**Point defects in crystals that contain aluminium compared by maximum gap near the Fermi level and maximum atomic spin moment**

For 7 point defects in crystals that contain aluminium, we calculated the maximum gap near the Fermi level and maximum atomic spin moment with PBEsol, using Quantum ESPRESSO. The results are collected in the table that follows. The atomic positions and cell shapes come from an earlier relaxation with PBE, a different method from the one used for the values themselves.

```json
[
  {"crystal": "CsAlO2", "crystal structure": "Fd-3m", "defect": "Al vacancy, cell of 31 atoms", "max. gap near the Fermi level (eV)": 3.685, "max. spin moment of an atom (μB)": 0.521},
  {"crystal": "ScAl2GaO6", "crystal structure": "R3", "defect": "Sc vacancy, cell of 39 atoms", "max. gap near the Fermi level (eV)": 3.724, "max. spin moment of an atom (μB)": 0.431},
  {"crystal": "LaYAl2O6", "crystal structure": "R32", "defect": "Al vacancy, cell of 39 atoms", "max. gap near the Fermi level (eV)": 4.467, "max. spin moment of an atom (μB)": 0.363},
  {"crystal": "Al2O3", "crystal structure": "R-3c", "defect": "Pb-doped, cell of 40 atoms", "max. gap near the Fermi level (eV)": 2.778, "max. spin moment of an atom (μB)": 0.142},
  {"crystal": "AlBO3", "crystal structure": "R-3c", "defect": "Ge-doped, cell of 40 atoms", "max. gap near the Fermi level (eV)": 3.246, "max. spin moment of an atom (μB)": 0.140},
  {"crystal": "AlGaO3", "crystal structure": "R-3", "defect": "Pb-doped, cell of 40 atoms", "max. gap near the Fermi level (eV)": 1.764, "max. spin moment of an atom (μB)": 0.135},
  {"crystal": "Al2AsP", "crystal structure": "P-4m2", "defect": "As vacancy, cell of 31 atoms", "max. gap near the Fermi level (eV)": 0.352, "max. spin moment of an atom (μB)": 0.043}
]
```

Of all the crystals in the table, the Al vacancy in LaYAl2O6 has the largest maximum gap near the Fermi level, at 4.467 eV, and the As vacancy in Al2AsP has the smallest, at 0.352 eV. Crystals with a larger maximum gap near the Fermi level tend to have a larger maximum atomic spin moment as well. The tendency does not hold everywhere. Compared with the Al vacancy in CsAlO2, the Al vacancy in LaYAl2O6 has a larger maximum gap near the Fermi level (4.467 eV against 3.685 eV) but a smaller maximum atomic spin moment (0.363 μB against 0.521 μB).